# Calculated maximum shift of a host atom and outward shift of the neighbours of bismuth vacancies

The maximum shift of a host atom and outward shift of the neighbours of 17 bismuth vacancies were calculated with UPET at the PET-OMat-S level and are collected in the table.

| crystal | crystal structure | defect | max. shift of a host atom (Å) | mean outward shift of neighbours (Å) |
|---|---|---|---|---|
| PbBi2Se4 | – | Bi vacancy, sheet, cell of 27 atoms | 1.03 | 0.27 |
| Al4Bi2O9 | Pbam | Bi vacancy, cell of 29 atoms | 0.45 | 0.20 |
| BiSbTe2Se | – | Bi vacancy, sheet, cell of 19 atoms | 1.80 | 0.10 |
| Lu2AgIrBi2 | R3m | Bi vacancy (4-fold site), cell of 23 atoms | 0.16 | −0.06 |
| Na3Bi | P6_3/mmc | Bi vacancy, cell of 23 atoms | 0.49 | 0.07 |
| LaNiBi | half-Heusler | Bi vacancy, cell of 23 atoms | 0.22 | 0.22 |
| ScFeBi2O6 | R3 | Bi vacancy (site 1 of 2), cell of 29 atoms | 0.44 | 0.17 |
| LuBi2ClO4 | P4/mmm | Bi vacancy, cell of 31 atoms | 0.19 | 0.19 |
| MgCuBi | half-Heusler | Bi vacancy, cell of 23 atoms | 0.15 | 0.05 |
| Bi2SeO2 | I4/mmm | Bi vacancy, cell of 24 atoms | 0.17 | 0.17 |
| Zr3Mo3Bi2 | R32 | Bi vacancy, cell of 31 atoms | 0.45 | −0.08 |
| Li3Bi | P6_3/mmc | Bi vacancy, cell of 23 atoms | 0.46 | 0.04 |
| IrBiO4 | C2/c | Bi vacancy, cell of 35 atoms | 0.23 | −0.01 |
| AlNi6Bi | P4/mmm | Bi vacancy, cell of 31 atoms | 0.21 | −0.12 |
| BiFeO3 | R3c | Bi vacancy, cell of 29 atoms | 0.37 | 0.17 |
| PtBi2 | Pa-3 | Bi vacancy, cell of 23 atoms | 0.37 | −0.02 |
| SrBi2O6 | P-31m | Bi vacancy, cell of 26 atoms | 0.94 | 0.01 |

Across these crystals, the outward shift of the neighbours shows no clear trend with the maximum shift of a host atom. Averaged over the 3 crystals that contain selenium, the outward shift of the neighbours is 0.18 Å. For the others it is 0.06 Å. At the top end, the Bi vacancy in PbBi2Se4 reaches an outward shift of the neighbours of 0.27 Å, and at the bottom end the Bi vacancy in AlNi6Bi has −0.12 Å.